### Point defects in crystals that contain iron: outward shift of the neighbours and maximum shift of a host atom

Calculations with MEAM in LAMMPS gave the outward shift of the neighbours and maximum shift of a host atom listed here for 10 point defects in crystals that contain iron.

\begin{tabular}{lrrrr}
\hline
crystal & crystal structure & defect & mean outward shift of neighbours (Å) & max. shift of a host atom (Å) \\
\hline
Fe & bcc & Fe vacancy, cell of 31 atoms & -0.07 & 0.065 \\
Fe6Co5Ni & Pmmm & Co vacancy (site 3 of 3), cell of 23 atoms & -0.13 & 0.143 \\
AlFe3 & Fm-3m & Al vacancy, cell of 31 atoms & -0.09 & 0.089 \\
FeCo & CsCl type & Co-on-Fe antisite, cell of 32 atoms & -0.03 & 0.028 \\
Fe2Ni3 & R-3m & Ni vacancy (next to 12 Ni), cell of 34 atoms & 0.00 & 0.014 \\
FePd3 & Cu3Au type & Fe-on-Pd antisite, cell of 32 atoms & -0.01 & 0.036 \\
FeNi3 & Cu3Au type & Ni vacancy, cell of 31 atoms & -0.01 & 0.083 \\
FeNi & P4/mmm & Fe vacancy, −4.5\% biaxial strain in the (001) plane, cell of 31 atoms & -0.07 & 0.289 \\
Fe3Co2 & I4/mmm & Co-on-Fe antisite (next to 8 Co), cell of 25 atoms & -0.04 & 0.041 \\
FeCoNi & P3m1 & Fe vacancy, cell of 26 atoms & -0.01 & 0.032 \\
\hline
\end{tabular}

A larger outward shift of the neighbours is, as a rule, accompanied by a smaller maximum shift of a host atom. The Fe-on-Pd antisite in FePd3 departs from this pattern relative to the Co-on-Fe antisite in FeCo. Its outward shift of the neighbours is larger, −0.01 Å against −0.03 Å, while its maximum shift of a host atom is larger, 0.036 Å against 0.028 Å. At 0.289 Å, the maximum shift of a host atom of the Fe vacancy in FeNi is the largest in the table. The smallest is that of the Ni vacancy in Fe2Ni3, at 0.014 Å.